Effective electron mass, lattice parameter c and volume per atom for crystals of space group R3

For 11 crystals of space group R3, the effective electron mass, lattice parameter c and volume per atom were calculated in VASP 6.6.1 at the HSE06 level and are listed in the table. Mean atomic masses come directly from the formulas, not from the calculations.

| crystal | electron mass (mₑ) | c (Å) | volume per atom (Å³) | mean atomic mass (u) |
|---|---|---|---|---|
| ScAlGa2O6 | 0.38 | 13.601 | 9.9 | 30.7 |
| InCuSi2O6 | 0.36 | 14.639 | 9.7 | 33.1 |
| BaSrScNbO6 | 0.66 | 14.092 | 13.5 | 45.9 |
| BaSrScSbO6 | 0.58 | 14.082 | 13.5 | 48.8 |
| HfZn2SnO6 | 0.32 | 14.152 | 11.5 | 52.4 |
| LiTa2AgO6 | 0.91 | 13.858 | 11.6 | 57.3 |
| BaSrScBiO6 | 0.58 | 14.301 | 14.2 | 57.5 |
| GaIn6P7 | 0.09 | 10.104 | 24.8 | 69.7 |
| GaIn6As7 | 0.03 | 10.466 | 27.6 | 91.6 |
| AlIn6Sb7 | 0.03 | 11.238 | 34.1 | 112.0 |
| GaIn6Sb7 | 0.02 | 11.234 | 34.1 | 115.1 |

Crystals with a larger effective electron mass mostly have a lower mean atomic mass. An exception appears with LiTa2AgO6, whose effective electron mass of 0.91 mₑ exceeds that of ScAlGa2O6 (0.38 mₑ). Its mean atomic mass, 57.3 u, is nevertheless higher than that of ScAlGa2O6, 30.7 u.